For 10 crystals of space group Cmmm that contain germanium, the band gaps given below were obtained from WC calculations performed in FLEUR. Before these calculations, all structures were relaxed with PBEsol. The mean atomic mass is not a result of the calculations but follows directly from the chemical formula.

| crystal | band gap (eV) | mean atomic mass (u) |
|---|---|---|
| WSiGe | 0.00 | 94.9 |
| Ni3PtGe4 | 0.00 | 82.7 |
| Mn3Co2IrGe6 | 0.00 | 75.9 |
| TiNbGe2 | 0.00 | 71.5 |
| HfGeO4 | 1.61 | 52.5 |
| SiGeSn2O8 | 1.39 | 38.8 |
| SiGe2SnO8 | 1.75 | 35.0 |
| TiGeO4 | 1.23 | 30.7 |
| SiGeO4 | 3.05 | 27.5 |
| Si3GeO8 | 3.85 | 23.7 |

Across the table, band gap and mean atomic mass tend to run in opposite directions: crystals with a larger band gap mostly have a lower mean atomic mass. The tendency does not hold for HfGeO4 relative to TiGeO4: with 1.61 eV against 1.23 eV, HfGeO4 has the larger band gap, but its mean atomic mass of 52.5 u is higher than that of TiGeO4, 30.7 u.